## Density of states near the Fermi level, net spin moment per atom, surface energy and work function of films that contain cobalt

Using VASP with PBEsol, density of states near the Fermi level, net spin moment per atom, surface energy and work function were calculated for 10 films that contain cobalt. The table gives the results.

| crystal | crystal structure | film | DOS within 0.2 eV of the Fermi level (states/eV per atom) | net moment per atom (μB) | surface energy (J/m²) | work function (eV) |
|---|---|---|---|---|---|---|
| Fe3Co(010) | Cmmm | 7.9 Å | 0.964 | 2.4 | 2.732 | 4.986 |
| Mn2CoAu(110) | P4/mmm | 8.4 Å | 0.636 | 2.3 | 1.849 | 4.651 |
| Fe3Co2(010) | Fmmm | 7.9 Å | 1.143 | 2.2 | 2.683 | 5.001 |
| Fe2CoPt(110) | Pmmm | 8.5 Å | 0.914 | 1.9 | 2.190 | 4.966 |
| MnCoSi(001) | Pnma | 10.2 Å | 0.842 | 1.2 | 2.681 | 4.295 |
| MnCdCoSi(110) | P4mm | 5.8 Å | 0.774 | 0.9 | 1.700 | 4.528 |
| CoNiRu(010) | Pmm2 | 5.3 Å | 1.614 | 0.5 | 3.024 | 4.892 |
| MnCoB2(100) | Pmn2_1 | 9.0 Å | 0.512 | 0.5 | 3.389 | 5.080 |
| NaCoO2(010) | Pmmn | 4.3 Å | 0.473 | 0.5 | 0.322 | 3.700 |
| AlCoCu(110) | I4mm | 6.0 Å | 1.041 | 0.3 | 2.017 | 4.810 |

Broadly, where the work function is larger, the surface energy is higher too. Compare Mn2CoAu(110) with MnCoSi(001). The work function of Mn2CoAu(110) is 4.651 eV, that of MnCoSi(001) 4.295 eV, and yet the surface energy of Mn2CoAu(110) (1.849 J/m²) is lower than that of MnCoSi(001) (2.681 J/m²).